Calculated values of lattice parameter c, formation energy and density for 6 crystals of space group I4/m that contain gold are collected in the table. The calculations used PET-OMat-S in UPET 0.3.1. Mean atomic masses are taken from the formula and are not results of the calculations.

\begin{tabular}{lrrrr}
\hline
crystal & c (Å) & mean atomic mass (u) & formation energy (eV/atom) & density (g/cm³) \\
\hline
Au4W & 4.0596 & 194.3 & 0.39 & 18.49 \\
CoAu4 & 5.0208 & 169.4 & 0.14 & 16.75 \\
CrAu4 & 4.0406 & 168.0 & 0.00 & 16.16 \\
VAu4 & 4.0128 & 167.8 & -0.03 & 16.26 \\
MnAu4 & 4.0220 & 168.6 & -0.11 & 16.19 \\
TiAu4 & 4.0143 & 167.1 & -0.31 & 16.07 \\
\hline
\end{tabular}

Of the crystals in the table, CoAu4 has the largest lattice parameter c, 5.0208 Å, and VAu4 the smallest lattice parameter c, 4.0128 Å. The lattice parameter c and the mean atomic mass tend to rise together: a crystal whose lattice parameter c is larger usually has a higher mean atomic mass. Against the trend, the mean atomic mass of CoAu4 (169.4 u) is lower than that of Au4W (194.3 u), even though the lattice parameter c of CoAu4 is larger, 5.0208 Å against 4.0596 Å.